The table lists the maximum atomic spin moment and density of states near the Fermi level of 13 crystals that contain oxygen. The values were calculated with vdW-DF-C09 in SIESTA. Structure relaxation was done earlier, with PBEsol. The mean atomic mass was not computed in the calculations. It is derived from the formula.

```
crystal	structure	max. spin moment of an atom (μB)	mean atomic mass (u)	DOS within 0.2 eV of the Fermi level (states/eV per atom)
VO2	I4_1/amd	1.0	28	0.6
MnO	rock salt	4.2	35	0.5
FeRuAs2O6	R3m	3.7	40	0.6
MgCdCu2O4	R3m	0.0	41	0.7
RbKCo2O3	R-3m	1.0	41	0.5
ZnCuSn2O6	R3	0.6	46	0.4
Sr2RuSnO6	I4/m	1.3	49	0.5
NaLaTaFeO6	F-43m	3.7	49	0.3
FeRuSb2O6	R3	3.6	50	0.6
BiFeO3	R3m	2.8	63	0.5
AlRuBi2O6	R-3	0.7	64	0.4
VRuBi2O6	P4/mmm	0.9	67	0.6
FeRuBi2O6	R3	3.6	67	0.6
```

In this table, the mean atomic mass and the maximum atomic spin moment show no clear relation. Among these crystals, the maximum atomic spin moment is largest for MnO and smallest for MgCdCu2O4. The values are 4.2 μB and 0.0 μB.